### Table of elastic constant C13 and volume per atom: crystals that contain magnesium

This table holds the elastic constant C13 and volume per atom of 9 crystals that contain magnesium. All values were computed in UPET 0.3.1 at the PET-OMAD-S level.

```
crystal             C13 (GPa)  volume per atom (Å³)
MgSiN2 (P3m1)           69.21                 10.89
Mg2GaIn3O8 (R-3m)       99.34                 12.25
CaMg2N2 (P-3m1)         58.19                 13.04
Mg3BeSeS3 (R3m)         39.79                 21.17
MgZnSeS (P3m1)          37.68                 22.45
Mg2Hg2SeS3 (P3m1)       38.15                 24.75
Mg4SnTe4Se (R3m)        31.72                 25.77
Mg2AlAuTe4 (I-42m)      37.48                 31.32
MgHg4Te4Se (R3m)        30.08                 33.19
```

Crystals with a larger volume per atom mostly have a lower elastic constant C13, though not in every case. This does not hold for Mg2GaIn3O8 against MgSiN2. With 12.25 Å³ its volume per atom is larger than the 10.89 Å³ of MgSiN2, but its elastic constant C13 is higher: 99.34 GPa compared with 69.21 GPa.